**Bulk modulus, shear modulus and volume per atom for a set of crystals that contain zirconium**

Listed here are 9 crystals that contain zirconium together with their bulk modulus, shear modulus and volume per atom, each obtained from a PET-OMat-S calculation in UPET.

| crystal | structure | bulk modulus (GPa) | shear modulus (GPa) | volume per atom (Å³) |
|---|---|---|---|---|
| Zr2Hf2Nb2C3N3 | Pm | 247.6 | 150 | 11.95 |
| Zr2Nb3N5 | I4/mmm | 265.4 | 101 | 11.50 |
| ZrHf3O8 | P2/m | 207.0 | 96 | 12.79 |
| ZrCo6SiGe5 | P-6m2 | 172.4 | 94 | 13.07 |
| ZrTiPt2Si2 | Pmn2_1 | 184.0 | 90 | 15.78 |
| ZrHf5N8 | R-3m | 207.0 | 79 | 13.36 |
| ZrNbSiB | R3m | 154.4 | 74 | 15.72 |
| ZrMo2 | cubic Laves | 182.9 | 55 | 18.39 |
| MgZrInNi2 | Cmmm | 98.6 | 42 | 16.99 |

The volume per atom is largest for ZrMo2 and smallest for Zr2Nb3N5, with values of 18.39 Å³ and 11.50 Å³. The shear modulus and the volume per atom tend to move in opposite directions: a higher shear modulus usually comes with a smaller volume per atom.

For Zr2Hf2Nb2C3N3 (shear modulus 150 GPa, volume per atom 11.95 Å³) and Zr2Nb3N5 (shear modulus 101 GPa, volume per atom 11.50 Å³), the tendency fails: the higher shear modulus belongs to Zr2Hf2Nb2C3N3, yet its volume per atom is larger. Among the 3 crystals that contain nitrogen, the volume per atom averages 12.27 Å³, while the others average 15.46 Å³.